The basal-plane product of resistivity and mean free path and Fermi velocity were calculated for 20 crystals that contain carbon. The method is r2SCAN. The program is the unnamed code.

| crystal | structure | basal-plane product of resistivity and mean free path (×10⁻¹⁶ Ω m²) | mean Fermi velocity (×10⁵ m/s) |
|---|---|---|---|
| VMoC2 | R-3m | 6.10 | 5.171 |
| VWMoC | P3m1 | 6.46 | 2.701 |
| HfNbCN | P4/mmm | 7.63 | 8.002 |
| NbVBC | P3m1 | 8.01 | 5.529 |
| ScC2 | P6/mmm | 8.05 | 6.770 |
| TiTaC | P3m1 | 8.68 | 2.875 |
| HfTaC | P3m1 | 9.40 | 3.267 |
| TiTaC2 | R-3m | 9.69 | 7.136 |
| TiVC | R3m | 10.11 | 2.855 |
| TiVC2 | R-3m | 10.66 | 4.268 |
| Hf2C | R-3m | 11.54 | 3.881 |
| TaSiC2 | R-3m | 11.85 | 6.951 |
| HfNbC2 | P-3m1 | 12.23 | 5.833 |
| ZrNbC | R3m | 12.59 | 4.067 |
| NbMoSiC | P3m1 | 12.78 | 2.742 |
| WSiC2 | R3m | 13.35 | 3.504 |
| WGeC2 | R3m | 13.89 | 4.234 |
| NbVCO | P3m1 | 14.79 | 3.439 |
| WGeC2 | P3m1 | 18.06 | 5.552 |
| TiTaC2 | P-6m2 | 21.56 | 6.308 |

The basal-plane product of resistivity and mean free path is largest for TiTaC2 (P-6m2) (21.56 ×10⁻¹⁶ Ω m²) and smallest for VMoC2 (6.10 ×10⁻¹⁶ Ω m²). In this table, the basal-plane product of resistivity and mean free path does not follow the Fermi velocity in any clear way. VWMoC and NbMoSiC have nearly the same Fermi velocity, 2.701 ×10⁵ m/s and 2.742 ×10⁵ m/s. Their basal-plane product of resistivity and mean free path differs clearly: 6.46 ×10⁻¹⁶ Ω m² against 12.78 ×10⁻¹⁶ Ω m². The 3 crystals that contain molybdenum have a mean basal-plane product of resistivity and mean free path of 8.45 ×10⁻¹⁶ Ω m². The others have a mean of 11.89 ×10⁻¹⁶ Ω m².